## Band gap, ionisation energy and electron affinity for a set of films that contain cadmium

For 10 films that contain cadmium, I calculated the band gap, ionisation energy and electron affinity with PBE+D3(BJ) in VASP 6.6.1. The results are in the table below. Before these calculations, the structures were relaxed with PBEsol.

| crystal | crystal structure | film | band gap (eV) | ionisation energy (eV) | electron affinity (eV) |
|---|---|---|---|---|---|
| SrCdSbF(100) | P4/nmm | 8.9 Å | 0.516 | 3.019 | 2.503 |
| Be2Cd3TeS4(100) | I-4m2 | 3.9 Å | 1.314 | 4.374 | 3.060 |
| CdGeAs2(110) | I-42d | 8.4 Å | 0.567 | 4.931 | 4.364 |
| Mg4CdO5(010) | Immm | 8.7 Å | 2.208 | 4.960 | 2.752 |
| CdTe(10-10) | P3_121 | 9.1 Å | 0.643 | 4.978 | 4.335 |
| ZnCd2Te3(11-20) | P3m1 | 6.7 Å | 1.639 | 5.208 | 3.569 |
| Cd3Te2Se(100) | I-4m2 | 9.0 Å | 1.335 | 5.306 | 3.971 |
| Cd2SnO4(010) | Pbam | 14.9 Å | 0.591 | 5.842 | 5.251 |
| CdBiBrO2(010) | P2_1/m | 6.3 Å | 2.942 | 5.907 | 2.965 |
| Zn3Cd2S5(11-20) | R3m | 3.9 Å | 2.612 | 6.096 | 3.484 |

There is a general tendency for the band gap to be larger where the ionisation energy is higher. An exception can be seen in Cd2SnO4(010), whose ionisation energy (5.842 eV) is higher than that of Mg4CdO5(010) (4.960 eV), while its band gap (0.591 eV) is smaller than that of Mg4CdO5(010) (2.208 eV). For Cd2SnO4(010) and CdBiBrO2(010), the ionisation energy hardly differs (5.842 eV against 5.907 eV), while the band gap differs clearly (0.591 eV against 2.942 eV).